## Films with (010) faces: band gap and mean nearest-neighbour distance

Listed below are the band gap and mean nearest-neighbour distance of 13 films with (010) faces. All values were calculated with r2SCAN using VASP.

| crystal | crystal structure | film | band gap (eV) | mean nearest-neighbour distance (Å) |
|---|---|---|---|---|
| PdPtSi2(010) | Pmc2_1 | 6.0 Å | 0.0 | 2.3704 |
| Zr3Ru2MoSi3(010) | Amm2 | 11.8 Å | 0.0 | 2.5631 |
| TaNbAs4(010) | Cm | 5.1 Å | 0.0 | 2.5456 |
| NiRuSi2(010) | Pmn2_1 | 5.5 Å | 0.0 | 2.3146 |
| TiAl2(010) | Pmmn | 7.5 Å | 0.0 | 2.7556 |
| NbW3(010) | Cmmm | 4.5 Å | 0.0 | 2.5949 |
| NiSi(010) | Pmmn | 14.6 Å | 0.0 | 2.3089 |
| Ge2TeSe(010) | Cm | 10.1 Å | 0.9 | 2.5707 |
| Al4SbAs3(010) | Cm | 10.3 Å | 1.0 | 2.4642 |
| MgCdHgTe3(010) | Imm2 | 9.2 Å | 1.6 | 2.7748 |
| Ag2S(010) | Cmcm | 6.9 Å | 2.1 | 2.4025 |
| BaAg2SnS4(010) | I222 | 3.6 Å | 2.4 | 2.4814 |
| ScTaO4(010) | P-1 | 10.2 Å | 2.9 | 1.9659 |

No systematic connection between the mean nearest-neighbour distance and the band gap can be made out from the values listed. Among the crystals listed, the mean nearest-neighbour distance is largest for MgCdHgTe3(010) at 2.7748 Å and smallest for ScTaO4(010) at 1.9659 Å.